The table lists the formation energy and density of 10 crystals of space group P3m1, calculated with optB88-vdW in VASP. The mean atomic mass in the table follows from the formula and is not a calculated result.

| crystal | formation energy (eV/atom) | mean atomic mass (u) | density (g/cm³) |
|---|---|---|---|
| Ge3Sn | 0.06 | 84 | 5.1 |
| HfTa2NbGa2Co6 | -0.32 | 94 | 11.6 |
| Al3Ga3SbAs5 | -0.37 | 66 | 4.4 |
| SrAlSiH | -0.54 | 36 | 3.1 |
| Zr2Ta | 0.12 | 121 | 9.6 |
| WSi2C3 | 0.08 | 46 | 6.7 |
| BaAlSiH | -0.54 | 48 | 3.8 |
| PbC5 | 1.31 | 45 | 7.5 |
| CaAlSiH | -0.49 | 24 | 2.3 |
| AlSiPbH | 0.19 | 66 | 5.7 |

Averaged over the 5 crystals that contain aluminium, the formation energy is -0.35 eV/atom, compared with 0.25 eV/atom for the rest. The table shows a tendency for the density to increase along with the formation energy. Counter to this tendency, the density of AlSiPbH (5.7 g/cm³) is lower than that of HfTa2NbGa2Co6 (11.6 g/cm³), even though the formation energy of AlSiPbH is higher (0.19 eV/atom vs -0.32 eV/atom).